Calculated values of volume per atom, density and maximum atomic spin moment are reported here for 6 crystals that contain manganese. They were obtained with VASP at the SOGGA level. The mean atomic mass is fixed by the chemical formula and is therefore not a result of the calculations.

<table>
<tr><th>crystal</th><th>structure</th><th>volume per atom (Å³)</th><th>density (g/cm³)</th><th>mean atomic mass (u)</th><th>max. spin moment of an atom (μB)</th></tr>
<tr><td>Mn3Ge</td><td>P6_3/mmc</td><td>11.415</td><td>8.635</td><td>59.4</td><td>1.469</td></tr>
<tr><td>Mn3Ni7PdPt</td><td>Pmmm</td><td>11.558</td><td>10.502</td><td>73.1</td><td>3.266</td></tr>
<tr><td>MnCo2Sn</td><td>Heusler</td><td>12.732</td><td>9.505</td><td>72.9</td><td>3.120</td></tr>
<tr><td>TiMnCo4Sn2</td><td>P4/nmm</td><td>13.110</td><td>9.119</td><td>72.0</td><td>3.244</td></tr>
<tr><td>TiMnCo4Sn2</td><td>P4/mmm</td><td>13.116</td><td>9.115</td><td>72.0</td><td>3.264</td></tr>
<tr><td>MnSe</td><td>NiAs type</td><td>16.865</td><td>6.592</td><td>67.0</td><td>3.491</td></tr>
</table>

There is a broad tendency for the volume per atom to increase with the maximum atomic spin moment: entries with a larger maximum atomic spin moment mostly show a larger volume per atom. A comparison of Mn3Ni7PdPt and TiMnCo4Sn2 (P4/nmm) runs against this tendency. Mn3Ni7PdPt has the larger maximum atomic spin moment of the two (3.266 μB against 3.244 μB), while its volume per atom (11.558 Å³) is smaller than that of TiMnCo4Sn2 (P4/nmm) (13.110 Å³). The values of volume per atom span the interval between 11.415 Å³, for Mn3Ge, and 16.865 Å³, for MnSe.